This section reports the formation energy and volume per atom of 11 crystals that contain bromine. The values were calculated with CP2K, using LDA. No calculation is involved in the mean atomic mass, which is determined by the formula. With LDA, slightly smaller volumes than measured are typically obtained, which leads to slightly high densities.

| crystal | formation energy (eV/atom) | mean atomic mass (u) | volume per atom (Å³) |
|---|---|---|---|
| Hg2AsBr (R3m) | -0.208 | 139.0 | 30.17 |
| Cd2IBr3 (P-6m2) | -0.831 | 98.6 | 34.91 |
| Hg2BiBr (R3m) | -0.139 | 172.5 | 35.22 |
| Hg2PBr (R3m) | -0.195 | 128.0 | 28.14 |
| Hg2SbBr (R3m) | -0.194 | 150.7 | 33.66 |
| GaCuI3Br (Cm) | -0.682 | 99.0 | 28.38 |
| Mg2PBr (P-6m2) | -0.766 | 39.9 | 24.48 |
| MoAsBr (R3m) | -0.323 | 83.6 | 19.24 |
| Cd3SnBr8 (P-6m2) | -0.992 | 91.3 | 30.46 |
| ZnHgAsBr (R3m) | -0.269 | 105.2 | 27.71 |
| Rb2Ca2BrCl5 (Cmmm) | -2.439 | 50.8 | 29.63 |

The formation energies roughly follow the mean atomic masses, with the higher formation energies found mostly among the crystals of higher mean atomic mass. This does not hold for Cd2IBr3 compared with MoAsBr. With a higher mean atomic mass, 98.6 u versus 83.6 u, Cd2IBr3 nonetheless has a lower formation energy, -0.831 eV/atom versus -0.323 eV/atom. No steady trend of the formation energy is observed on going down the group in Hg2PBr -0.195 eV/atom, Hg2AsBr -0.208 eV/atom, Hg2SbBr -0.194 eV/atom, Hg2BiBr -0.139 eV/atom. The mean formation energy is -0.201 eV/atom among the 5 crystals that contain mercury and -1.006 eV/atom among those that do not.